### Crystals of space group Pmmm that contain oxygen: maximum atomic spin moment, mean nearest-neighbour distance and density

We run VASP with PBEsol on 9 crystals of space group Pmmm that contain oxygen and report their calculated maximum atomic spin moment, mean nearest-neighbour distance and density in the table.

| crystal | max. spin moment of an atom (μB) | mean nearest-neighbour distance (Å) | density (g/cm³) |
|---|---|---|---|
| Sr2CaFeO4 | 2.9 | 2.1147 | 4.692 |
| SrCaZrMnO6 | 2.7 | 2.0792 | 5.041 |
| SrCaHfMnO6 | 2.6 | 2.0744 | 6.320 |
| SrCaTiMnO6 | 2.6 | 2.0434 | 4.912 |
| TiNb2MoO8 | 0.4 | 1.9884 | 5.661 |
| Nb2VWO8 | 1.7 | 1.9853 | 6.809 |
| HfTiNbVO8 | 1.4 | 1.9744 | 6.226 |
| HfTiV2O8 | 1.0 | 1.9380 | 5.968 |
| WMoO5 | 0.2 | 1.8999 | 6.505 |

The maximum atomic spin moment reaches its maximum for Sr2CaFeO4 (2.9 μB) and its minimum for WMoO5 (0.2 μB). Where the mean nearest-neighbour distance is larger, the maximum atomic spin moment is usually larger too.

One exception involves TiNb2MoO8 and HfTiNbVO8. The mean nearest-neighbour distance of TiNb2MoO8 is larger (1.9884 Å against 1.9744 Å), but its maximum atomic spin moment is smaller (0.4 μB against 1.4 μB). Despite a similar mean nearest-neighbour distance, 1.9884 Å for TiNb2MoO8 and 1.9853 Å for Nb2VWO8, the two differ clearly in the maximum atomic spin moment: 0.4 μB against 1.7 μB. Stepping down the group, as in SrCaTiMnO6 2.6 μB, SrCaZrMnO6 2.7 μB, SrCaHfMnO6 2.6 μB, gives no consistent change in the maximum atomic spin moment.